# A table of mean nearest-neighbour distance and density for crystals that contain indium

We report the mean nearest-neighbour distance and density of 16 crystals that contain indium, calculated at the MACE-MPA-0 level with MACE 0.3.16. The formula alone determines the mean atomic mass listed in the table.

```
crystal              mean atomic mass (u)  mean nearest-neighbour distance (Å)  density (g/cm³)
ScAl2Ga2InN6 (Cm)                    36.4                                 1.96              4.9
InPS4 (I-4)                          45.7                                 2.13              3.0
In2O3 (R-3)                          55.5                                 2.15              6.6
CsHf2InO6 (P4/mmm)                   70.1                                 2.24              8.0
YSc2In2N5 (Immm)                     47.8                                 2.29              6.2
AlGaIn2P4 (P3m1)                     56.3                                 2.45              3.9
AlIn4SbP4 (Cm)                       73.2                                 2.53              4.5
AlGa2In2As5 (I-4m2)                  77.1                                 2.55              4.9
AlGa2In9As12 (Cm)                    87.5                                 2.60              5.1
In2Ni2Au (P3m1)                     108.8                                 2.61             10.3
AlGa2InSb4 (P1)                      96.0                                 2.70              5.1
In4Sb3P (Cm)                        106.9                                 2.72              5.3
ZnInPt6 (P4/mmm)                    168.8                                 2.79             17.6
InAuSb2 (C2/m)                      138.8                                 2.89              8.9
In2BiSb (P-4m2)                     140.1                                 2.89              6.2
Mg6InAg (P4/mmm)                     46.1                                 3.07              3.6
```

A higher mean atomic mass mostly goes with a larger mean nearest-neighbour distance, though not in every case. Compared with Mg6InAg, AlGa2In9As12 has a higher mean atomic mass (87.5 u versus 46.1 u) and yet a smaller mean nearest-neighbour distance (2.60 Å versus 3.07 Å).

Across the set, mean nearest-neighbour distance spans 1.96 Å (ScAl2Ga2InN6) to 3.07 Å (Mg6InAg). With a mean atomic mass of 45.7 u, InPS4 is close to Mg6InAg (46.1 u). Their mean nearest-neighbour distances, however, are 2.13 Å and 3.07 Å.